The calculations cover 13 crystals of space group I-4m2. They were run with PBEsol in Elk. The table collects the resulting band gaps. The mean atomic mass is not a calculated result. It follows directly from the formula.

\begin{tabular}{lrr}
\hline
crystal & mean atomic mass (u) & band gap (eV) \\
\hline
Hg3SeS2 & 124.1 & 0.000 \\
ZnCd2Te3 & 112.2 & 0.744 \\
Cd3Te2Se & 111.9 & 0.476 \\
GaIn2Sb3 & 110.8 & 0.000 \\
HfPtRuSi2 & 106.2 & 0.000 \\
MnTe & 91.3 & 1.053 \\
ZrPtRuSi2 & 88.7 & 0.000 \\
Zn3Te2Se & 88.4 & 1.024 \\
Ga3SbAs2 & 80.1 & 0.000 \\
InSi & 71.5 & 0.000 \\
Al2InAs3 & 65.6 & 0.977 \\
Al3As2N & 40.8 & 0.230 \\
AlB2AsP2 & 30.9 & 0.450 \\
\hline
\end{tabular}

Split the table into two groups. The 4 crystals that contain tellurium average 0.824 eV in band gap. The rest average 0.184 eV. In this table, knowing the band gap of a crystal tells us little about its mean atomic mass.